Listed below are defect formation energy and maximum shift of a host atom for 17 gallium interstitials. None of the values is measured, since all come from MACE-MPA-0 calculations in MACE 0.3.16.

| crystal | crystal structure | defect | defect formation energy (eV) | max. shift of a host atom (Å) |
|---|---|---|---|---|
| GaInAsP | R3m | Ga interstitial, +1.5% biaxial strain in the (0001) plane, cell of 29 atoms | 2.1 | 0.098 |
| Al2GaSb2As | Cm | Ga interstitial, cell of 25 atoms | 1.3 | 0.102 |
| AlGa2P3 | P3m1 | Ga interstitial, cell of 37 atoms | 2.0 | 0.116 |
| GaAl3As4 | Amm2 | Ga interstitial, cell of 65 atoms | 1.9 | 0.143 |
| GaInAs2 | Pm | Ga interstitial, cell of 33 atoms | 1.4 | 0.149 |
| AlGa2In3As6 | P3m1 | Ga interstitial, cell of 37 atoms | 1.9 | 0.252 |
| Al5Ga3AsP7 | R3m | Ga interstitial, cell of 49 atoms | 2.3 | 0.261 |
| Ga3In2As5 | Imm2 | Ga interstitial, cell of 31 atoms | 1.8 | 0.273 |
| ScGaIn2O6 | R3 | Ga interstitial, cell of 41 atoms | 3.1 | 0.471 |
| LiGaS2 | R3m | Ga interstitial, cell of 29 atoms | 1.0 | 0.632 |
| Al2GaInN4 | Cm | Ga interstitial, cell of 33 atoms | 5.7 | 0.658 |
| GaCuS2 | I-42d | Ga interstitial, cell of 33 atoms | 2.6 | 0.766 |
| Nb2GaC | P6_3/mmc | Ga interstitial, cell of 33 atoms | 0.6 | 0.832 |
| GaInN2 | P-4m2 | Ga interstitial, cell of 33 atoms | 3.8 | 1.095 |
| Sc2GaInO6 | P-3m1 | Ga interstitial, cell of 31 atoms | 0.8 | 1.136 |
| Al5Ga2 | R-3m | Ga interstitial, cell of 29 atoms | 1.6 | 1.258 |
| Ga2InBiP2 | P3m1 | Ga interstitial, cell of 25 atoms | 1.3 | 1.457 |

Across the table, the maximum shift of a host atom is largest for the Ga interstitial in Ga2InBiP2 and smallest for the Ga interstitial in GaInAsP. The two values are 1.457 Å and 0.098 Å. The table shows no clear relation between the defect formation energy and the maximum shift of a host atom.